The Young's modulus and transverse speed of sound below were calculated for 12 crystals of space group P2_1 with PET-OMat-S, using UPET. Unlike the other columns, mean atomic mass is taken from the formula rather than calculated.

\begin{tabular}{lrrr}
\hline
crystal & mean atomic mass (u) & Young's modulus (GPa) & transverse speed of sound (km/s) \\
\hline
Re2SiGe & 118 & 233 & 2.553 \\
Pd4Ge2SnPb & 112 & 89 & 1.818 \\
MgAlPt2 & 110 & 128 & 2.000 \\
Pd2Sb2PI & 102 & 67 & 1.826 \\
Pd2Sb2PBr & 95 & 66 & 1.824 \\
Ba2SnPbS4 & 91 & 34 & 1.681 \\
FePtSiGe & 88 & 132 & 2.166 \\
Pd2Sb2PCl & 87 & 55 & 1.697 \\
NiRuGe2 & 76 & 164 & 2.578 \\
HfNbO4 & 56 & 229 & 3.286 \\
NiRuSi2 & 54 & 243 & 3.559 \\
Al2CoNi & 43 & 184 & 3.478 \\
\hline
\end{tabular}

Crystals with a higher Young's modulus mostly have a higher transverse speed of sound as well. Re2SiGe and Al2CoNi break the pattern. The Young's modulus of Re2SiGe is higher (233 GPa against 184 GPa), but its transverse speed of sound is lower (2.553 km/s against 3.478 km/s). In the series Pd2Sb2PCl 55 GPa, Pd2Sb2PBr 66 GPa, Pd2Sb2PI 67 GPa, one element moves down its group and the Young's modulus rises at each step.